For 6 sheets that contain selenium, the layer spacing and mean nearest-neighbour distance given here come from PBEsol+D3 calculations run in SIESTA 5.4.2.

```
crystal	form	layer spacing (Å)	mean nearest-neighbour distance (Å)
SnSe2	3 layers	5.9046	2.740
Sn4Te3SeS4	2 layers	5.9896	2.716
ZnSnSe2	2 layers	7.6304	2.565
Ga4SeS3	2 layers	7.6646	2.361
Ga2TeSe	3 layers	8.0309	2.500
BiSbSe3	turned 180°, Se over Se	10.4960	2.869
```

The mean nearest-neighbour distance of BiSbSe3, 2.869 Å, is the largest mean nearest-neighbour distance listed, while that of Ga4SeS3, 2.361 Å, is the smallest mean nearest-neighbour distance. No clear link between mean nearest-neighbour distance and layer spacing appears among these crystals.